Using PBEsol in GPAW 26.7.0, we computed the mean nearest-neighbour distance, density of states near the Fermi level and work function of 6 films that contain titanium. The table summarizes these results.

| crystal | crystal structure | film | mean nearest-neighbour distance (Å) | DOS within 0.2 eV of the Fermi level (states/eV per atom) | work function (eV) |
|---|---|---|---|---|---|
| Zr2Ti11(0001) | – | 12 Å, Zr at the surface | 2.69 | 0.896 | 2.93 |
| Hf2TiN3(10-10) | P-3m1 | 10.8 Å | 2.10 | 0.373 | 4.01 |
| Ti2Ge2BiSb(100) | – | 7 Å, Bi at the surface | 2.69 | 0.789 | 4.15 |
| YTiGe(100) | P4/nmm | 10.0 Å | 2.75 | 1.290 | 3.64 |
| TiSi2(100) | – | 7 Å, Ti at the surface | 2.46 | 0.636 | 3.99 |
| TiGe2(010) | – | 11 Å, Ge at the surface | 2.59 | 0.522 | 4.62 |

YTiGe(100) has the highest density of states near the Fermi level in the table, at 1.290 states/eV per atom. Hf2TiN3(10-10) has the lowest, at 0.373 states/eV per atom. A larger mean nearest-neighbour distance usually goes with a higher density of states near the Fermi level in this set. TiGe2(010) and TiSi2(100) form an exception. TiGe2(010) leads in mean nearest-neighbour distance, with 2.59 Å against 2.46 Å. Its density of states near the Fermi level is lower nonetheless, with 0.522 states/eV per atom against 0.636 states/eV per atom.